Listed below are the maximum gap near the Fermi level and maximum atomic spin moment of 8 point defects in crystals that contain lithium, each of them calculated at the revPBE level with SIESTA 5.4.2. Structural relaxation had been performed earlier with PBEsol, and the resulting crystal structures were used as they were.

\begin{tabular}{lrrrr}
\hline
crystal & crystal structure & defect & max. gap near the Fermi level (eV) & max. spin moment of an atom (μB) \\
\hline
BaLi2MgP2O8 & P-3 & Ge-doped, cell of 42 atoms & 5.513 & 0.5 \\
Li6MgF8 & Fm-3m & F vacancy (5-fold site), cell of 29 atoms & 5.387 & 0.3 \\
CsLi2Cl3 & Cmcm & Zn-doped, cell of 24 atoms & 3.309 & 0.6 \\
LiTaO3 & R3c & Ta-on-Li antisite, cell of 40 atoms & 2.666 & 0.7 \\
LiTa2AgO6 & R3 & Ta vacancy (site 2 of 2), cell of 39 atoms & 1.948 & 0.3 \\
CsLiMoO4 & F-43m & Co-doped, cell of 28 atoms & 1.803 & 2.0 \\
LiNbO3 & R-3 & Cu interstitial, cell of 41 atoms & 1.289 & 0.2 \\
LiC & Immm & Ga-doped, cell of 32 atoms & 1.024 & 0.4 \\
\hline
\end{tabular}

Within this set, Co-doped CsLiMoO4 has the largest maximum atomic spin moment, at 2.0 μB, whereas the Cu interstitial in LiNbO3 has the smallest maximum atomic spin moment, at 0.2 μB. For the crystals considered here, knowing the maximum atomic spin moment says little about the maximum gap near the Fermi level, as no consistent relation between them can be seen.